Here we collect 8 crystals of space group Cm together with their formation energy and band gap. Every value was calculated with PBE+D3(BJ), using CP2K.

| crystal | formation energy (eV/atom) | band gap (eV) |
|---|---|---|
| Al2AsBr | -0.35 | 0.00 |
| GaB3P2N2 | -0.25 | 0.00 |
| Bi3Sb5 | 0.00 | 0.00 |
| Sb4TeSe4O | -0.30 | 0.00 |
| Al4Ga2Tl6Se9S3 | -0.38 | 0.37 |
| In6TeSe3S2 | -0.50 | 0.44 |
| AlAuBr2Cl2 | -0.92 | 1.29 |
| Al2Ga3InN6 | -0.77 | 1.83 |

If we compare two crystals, the one with the higher formation energy will in most cases have the smaller band gap. Al2Ga3InN6 and AlAuBr2Cl2 go against this. Although Al2Ga3InN6 has the higher formation energy of the two (-0.77 eV/atom and -0.92 eV/atom), its band gap of 1.83 eV is larger than the 1.29 eV of AlAuBr2Cl2.